Table of electron affinity, band gap and ionisation energy for films that contain silicon

The following table summarises electron affinity, band gap and ionisation energy for 6 films that contain silicon. The values were computed in GPAW 26.7.0 at the PBE level.

\begin{tabular}{lrrrrr}
\hline
crystal & crystal structure & film & electron affinity (eV) & band gap (eV) & ionisation energy (eV) \\
\hline
SiC(10-10) & P6\_3mc & 8.0 Å, H-capped & 2.27 & 2.744 & 5.018 \\
MgSiSb2(010) & Pna2\_1 & 13.5 Å & 4.08 & 0.795 & 4.877 \\
GeSiC2(110) & I-42d & 7.9 Å, H-capped & 2.57 & 2.276 & 4.846 \\
SiGe5(11-20) & P3m1 & 8.1 Å, H-capped & 3.49 & 1.043 & 4.529 \\
SiSn(010) & Amm2 & 6.4 Å, H-capped & 3.96 & 0.382 & 4.345 \\
TiSiC2(11-20) & P3m1 & 4.9 Å & 3.80 & 0.394 & 4.197 \\
\hline
\end{tabular}

The band gap and the electron affinity tend to move in opposite directions, a larger band gap usually being accompanied by a smaller electron affinity. One departure from this is found for MgSiSb2(010) compared with SiSn(010). The band gap is larger for MgSiSb2(010) (0.795 eV against 0.382 eV), but the electron affinity is larger (4.08 eV against 3.96 eV). The 3 crystals that contain carbon have a mean band gap of 1.805 eV, the others one of 0.740 eV.